Here you will find calculated values of the lattice parameter a, formation energy and density for 13 crystals of space group P-3m1 that contain iridium. The calculations were done with PBEsol in GPAW. The mean atomic mass depends only on the formula and is listed for reference, not as a calculated result.

<table>
<tr><th>crystal</th><th>a (Å)</th><th>formation energy (eV/atom)</th><th>mean atomic mass (u)</th><th>density (g/cm³)</th></tr>
<tr><td>Co2IrSi6</td><td>3.8373</td><td>−0.54</td><td>53.18</td><td>6.56</td></tr>
<tr><td>Al3Co2Ir</td><td>4.0890</td><td>−0.70</td><td>65.17</td><td>8.92</td></tr>
<tr><td>LiIrS2</td><td>3.6072</td><td>−0.81</td><td>65.82</td><td>6.99</td></tr>
<tr><td>NaIrS2</td><td>3.6295</td><td>−0.76</td><td>69.83</td><td>6.52</td></tr>
<tr><td>KIrS2</td><td>3.6712</td><td>−0.77</td><td>73.86</td><td>6.17</td></tr>
<tr><td>Al3CoIr2</td><td>4.1664</td><td>−0.80</td><td>87.39</td><td>11.31</td></tr>
<tr><td>CoIr2Ru3</td><td>2.6605</td><td>0.08</td><td>124.43</td><td>15.68</td></tr>
<tr><td>CuIr</td><td>2.6667</td><td>0.10</td><td>127.88</td><td>16.27</td></tr>
<tr><td>IrMo</td><td>2.7407</td><td>−0.06</td><td>144.09</td><td>16.26</td></tr>
<tr><td>IrRu</td><td>2.7083</td><td>−0.02</td><td>146.64</td><td>17.78</td></tr>
<tr><td>RhIr</td><td>2.7082</td><td>0.06</td><td>147.56</td><td>17.62</td></tr>
<tr><td>PdIr</td><td>2.7266</td><td>0.08</td><td>149.32</td><td>17.27</td></tr>
<tr><td>PtIr</td><td>2.7267</td><td>0.10</td><td>193.65</td><td>21.97</td></tr>
</table>

Crystals with a larger lattice parameter a mostly have a lower formation energy, though not in every case. Al3Co2Ir and LiIrS2 go against this tendency. The lattice parameter a of Al3Co2Ir (4.0890 Å) is larger than that of LiIrS2 (3.6072 Å), yet its formation energy (−0.70 eV/atom) is higher than the formation energy of LiIrS2 (−0.81 eV/atom). The same kind of exception appears for PtIr and RhIr. Although PtIr has the larger lattice parameter a, with 2.7267 Å against 2.7082 Å, the formation energy of PtIr is higher, at 0.10 eV/atom compared with 0.06 eV/atom for RhIr. The 3 crystals that contain sulfur have a mean formation energy of −0.78 eV/atom, and the others one of −0.17 eV/atom. The series LiIrS2 −0.81 eV/atom, NaIrS2 −0.76 eV/atom, KIrS2 −0.77 eV/atom replaces one element by the next heavier member of its group each time. The formation energy does not change in one direction throughout.